Table of volume per atom and formation energy for crystals that contain barium

For 13 crystals that contain barium, the table gives the volume per atom and formation energy as calculated with AM05 in SIESTA.

```
crystal        structure  volume per atom (Å³)  formation energy (eV/atom)
BaCaTi2O6           Amm2                 12.17                     -3.2542
BaSrTiNbO6         F-43m                 12.82                     -3.1546
BaHfCuO4            I4mm                 13.19                     -2.3591
Ba3LaTa3O12          R3m                 13.73                     -3.1725
BaSr2Sn3O9        P4/mmm                 13.92                     -2.2804
Ba2PtH6             Cmce                 14.09                     -0.6558
Ba2Hf4SnPbO12       Pmm2                 14.23                     -3.1017
Ba2ZrSnO6         P4/mmm                 14.53                     -2.8508
Ba3Pb2O7          I4/mmm                 17.28                     -1.8946
BaZn2As2          I4/mmm                 22.33                     -0.6634
BaCd2S3             Cmmm                 27.23                     -0.9734
Ba3BiN          P6_3/mmc                 33.63                     -1.0172
Ba3C            P6_3/mcm                 41.77                      0.3202
```

Ba3C has the highest formation energy in the table, 0.3202 eV/atom, and BaCaTi2O6 the lowest, -3.2542 eV/atom. In most cases, a crystal with a larger volume per atom also has a higher formation energy. The tendency does not hold for Ba3Pb2O7 and Ba2PtH6: Ba3Pb2O7 has the larger volume per atom, 17.28 Å³ against 14.09 Å³, but a lower formation energy, -1.8946 eV/atom against -0.6558 eV/atom. The volume per atom of BaSr2Sn3O9 (13.92 Å³) is close to that of Ba2PtH6 (14.09 Å³). Their formation energy, however, differs clearly: -2.2804 eV/atom for BaSr2Sn3O9, -0.6558 eV/atom for Ba2PtH6.